Calculations with HSE06@PBE in GPAW 26.7.0 give the minimum direct gap and ionisation energy of the 11 sheets that contain chlorine shown in the table. Before the calculations, each structure was relaxed using PBE.

| crystal | minimum direct gap (eV) | ionisation energy (eV) |
|---|---|---|
| SnPbCl4 | 3.8 | 7.44 |
| ZnHgCl4 | 3.8 | 8.37 |
| Ca2ZnCl6 | 5.9 | 8.91 |
| In2NCl | 1.7 | 6.08 |
| Al2NCl | 3.5 | 5.99 |
| LiBiCl4 | 4.1 | 8.21 |
| CdCl2 | 5.2 | 9.01 |
| Ga2NCl | 3.1 | 6.35 |
| CaCdCl4 | 5.4 | 9.03 |
| YCl3 | 6.8 | 9.39 |
| CaHgCl4 | 3.9 | 8.69 |

The minimum direct gap ranges from 1.7 eV for In2NCl to 6.8 eV for YCl3. In general, the higher the ionisation energy, the larger the minimum direct gap, although the trend is not strict. An exception: ZnHgCl4 has a higher ionisation energy than LiBiCl4 (8.37 eV and 8.21 eV), but the minimum direct gap of ZnHgCl4, 3.8 eV, is smaller than that of LiBiCl4, 4.1 eV. Averaged over the 3 crystals that contain nitrogen, the minimum direct gap is 2.8 eV, compared with 4.9 eV for the remaining crystals.